# Films with (101) faces: mean nearest-neighbour distance, surface energy and work function from calculation

We calculated the mean nearest-neighbour distance, surface energy and work function of 19 films with (101) faces using PBE as implemented in VASP. The table below collects the values.

| crystal | crystal structure | film | mean nearest-neighbour distance (Å) | surface energy (J/m²) | work function (eV) |
|---|---|---|---|---|---|
| NiRuSi4(101) | P4/mmm | 12.8 Å | 2.3310 | 0.975 | 5.0 |
| Zr2Ni(101) | I4/mcm | 6.1 Å | 2.6183 | 1.730 | 3.6 |
| SrCo2As2(101) | I4/mmm | 11.1 Å | 2.4572 | 0.907 | 4.2 |
| In2Ni(101) | I4/mcm | 6.3 Å | 2.6248 | 0.690 | 4.2 |
| Al2Cu(101) | I4/mcm | 5.7 Å | 2.4912 | 1.099 | 4.4 |
| Ni2B(101) | I4/mcm | 4.9 Å | 2.0481 | 2.200 | 4.9 |
| TiMo5(101) | P4/mmm | 12.0 Å | 2.6457 | 3.007 | 3.8 |
| Sc2Co(101) | I4/mcm | 8.4 Å | 2.5621 | 1.319 | 3.4 |
| NiRu(101) | P4/mmm | 4.2 Å | 2.4801 | 1.924 | 5.1 |
| Ta2Si(101) | I4/mcm | 7.9 Å | 2.5854 | 2.561 | 4.0 |
| FeNi(101) | P4/mmm | 4.1 Å | 2.4192 | 2.114 | 4.8 |
| Sn(101) | I4_1/amd | 11.3 Å | 2.9808 | 0.372 | 4.0 |
| Ta2Co(101) | I4/mcm | 5.8 Å | 2.5210 | 2.795 | 4.2 |
| In2Ag(101) | I4/mcm | 4.5 Å | 2.9125 | 0.506 | 4.0 |
| Ni2Pd(101) | I4/mmm | 7.7 Å | 2.4540 | 1.839 | 4.7 |
| CoNiSi4(101) | P4/mmm | 6.2 Å | 2.2946 | 1.248 | 5.0 |
| SrCa(101) | P4/mmm | 13.4 Å | 3.9747 | 0.404 | 2.7 |
| WSi2(101) | I4/mmm | 9.0 Å | 2.5658 | 2.121 | 5.0 |
| KFe2As2(101) | I4/mmm | 7.2 Å | 2.5203 | 0.808 | 3.9 |

The mean nearest-neighbour distance ranged from 2.0481 Å for Ni2B(101) to 3.9747 Å for SrCa(101). Crystals with a larger work function mostly had a smaller mean nearest-neighbour distance. One exception was WSi2(101) compared with SrCo2As2(101). Its work function was larger, at 5.0 eV versus 4.2 eV, but its mean nearest-neighbour distance, at 2.5658 Å, was larger than the 2.4572 Å of SrCo2As2(101). The expected order also failed to hold for In2Ni(101) and KFe2As2(101). It was In2Ni(101) that had the larger work function, 4.2 eV against 3.9 eV, but the mean nearest-neighbour distance of In2Ni(101) was larger, 2.6248 Å against 2.5203 Å for KFe2As2(101).